We calculated density and volume per atom for 11 crystals that contain molybdenum. The method was r2SCAN+SOC, and the program was the unnamed code. The mean atomic mass column is derived from the formula alone.

| crystal | density (g/cm³) | mean atomic mass (u) | volume per atom (Å³) |
|---|---|---|---|
| Ta2HgMo (Heusler) | 15.432 | 164.61 | 17.713 |
| NbMo (R-3m) | 9.118 | 94.43 | 17.196 |
| BaMoO4 (I4_1/a) | 4.909 | 49.55 | 16.761 |
| NbMo (CsCl type) | 9.398 | 94.43 | 16.684 |
| Ti2AlMo (P4/mmm) | 5.658 | 54.67 | 16.043 |
| VMoGe3As (Cm) | 8.181 | 73.28 | 14.875 |
| SrMoO4 (I4_1/a) | 4.686 | 41.26 | 14.621 |
| CaMoO4 (I4_1/a) | 4.274 | 33.34 | 12.953 |
| Mo2C (Pbcn) | 9.095 | 67.97 | 12.410 |
| VMoC (P2/m) | 7.551 | 52.97 | 11.647 |
| MoB (I4_1/amd) | 8.613 | 53.38 | 10.291 |

Crystals with a higher density mostly have a higher mean atomic mass as well. The tendency does not hold for Mo2C and VMoGe3As. Mo2C has a higher density (9.095 g/cm³ vs. 8.181 g/cm³). Its mean atomic mass is nonetheless lower (67.97 u vs. 73.28 u). Density equals mean atomic mass divided by volume per atom. For VMoGe3As the volume per atom is 14.875 Å³. For Mo2C it is 12.410 Å³. This difference makes VMoGe3As less dense than Mo2C, even with its heavier atoms. The density increases steadily along CaMoO4 4.274 g/cm³, SrMoO4 4.686 g/cm³, BaMoO4 4.909 g/cm³. Only one element changes, going down its group.